The table lists the outward shift of the neighbours and maximum gap near the Fermi level of 13 oxygen vacancies, calculated with PBEsol in VASP 6.6.1.

\begin{tabular}{lrrrr}
\hline
crystal & crystal structure & defect & mean outward shift of neighbours (Å) & max. gap near the Fermi level (eV) \\
\hline
MgZn4CdO6 & Pmm2 & O vacancy (next to 1 Cd and 3 Zn), cell of 23 atoms & -0.17 & 1.03 \\
WO3 & P4/mmm & O vacancy (site 2 of 2), −1\% biaxial strain in the (001) plane, cell of 31 atoms & 0.14 & 0.58 \\
ZrHf2SnO8 & Pmmm & O vacancy (next to 3 Hf), cell of 23 atoms & 0.01 & 2.22 \\
Si3GeO8 & P2/m & O vacancy (site 3 of 4), cell of 47 atoms & -0.03 & 2.90 \\
NiO & R-3m & O vacancy, cell of 27 atoms & -0.12 & 0.38 \\
Si2GeSnO8 & Cmmm & O vacancy (next to 1 O, 2 Si and 1 Sn), cell of 23 atoms & -0.22 & 2.47 \\
Si2N2O & Cmc2\_1 & O vacancy, cell of 29 atoms & -0.25 & 4.31 \\
AgReO4 & I4\_1/a & O vacancy, cell of 23 atoms & -0.04 & 1.33 \\
Y2O3 & P-3m1 & O vacancy (4-fold site), cell of 29 atoms & 0.01 & 2.82 \\
Ta8Ag2O21 & C2/m & O vacancy (site 6 of 8), cell of 30 atoms & 0.21 & 1.84 \\
ZrHfTi2O8 & Pm & O vacancy (site 4 of 8), cell of 23 atoms & 0.04 & 3.08 \\
MgZn2CdO4 & R3m & O vacancy (next to 1 Cd and 3 Mg), cell of 31 atoms & -0.04 & 1.04 \\
BaZr2PbO6 & Amm2 & O vacancy (6-fold site), cell of 29 atoms & 0.11 & 2.75 \\
\hline
\end{tabular}

In this table the maximum gap near the Fermi level and the outward shift of the neighbours show no clear relation. For the 3 crystals that contain silicon, the maximum gap near the Fermi level averages 3.23 eV. The remaining crystals average 1.71 eV. The maximum gap near the Fermi level is largest for the O vacancy in Si2N2O, at 4.31 eV, and smallest for the O vacancy in NiO, at 0.38 eV.